Calculations with RPBE in GPAW 26.7.0 provided the work function and density of states near the Fermi level of 9 films that contain platinum, which are listed in the table below. All calculations start from structures relaxed beforehand with PBE.

\begin{tabular}{lrrrr}
\hline
crystal & crystal structure & film & work function (eV) & DOS within 0.2 eV of the Fermi level (states/eV per atom) \\
\hline
Al3CuPt(11-20) & P3m1 & 8.5 Å & 4.54 & 0.29 \\
PtSi(001) & Pnma & 9.0 Å & 4.73 & 0.39 \\
Cu2Pt(110) & Immm & 10.9 Å & 4.94 & 0.41 \\
Ni2PtIrSi4(010) & – & 12 Å, Pt at the surface & 4.50 & 0.42 \\
NiPtSi2(100) & Pmn2\_1 & 7.0 Å & 4.70 & 0.44 \\
Hf4PtSi3(10-10) & – & 13 Å, Pt at the surface & 4.02 & 0.52 \\
LiPt(11-20) & WC type & 8.3 Å & 3.67 & 0.53 \\
Fe2NiPt3(001) & P2/m & 6.6 Å & 4.94 & 1.09 \\
PdPt(101) & – & 11 Å, Pd at the surface & 5.23 & 1.96 \\
\hline
\end{tabular}

Among these crystals, PdPt(101) has the largest work function, at 5.23 eV, and LiPt(11-20) the smallest, at 3.67 eV. Within this set, the work function does not follow the density of states near the Fermi level in any clear way.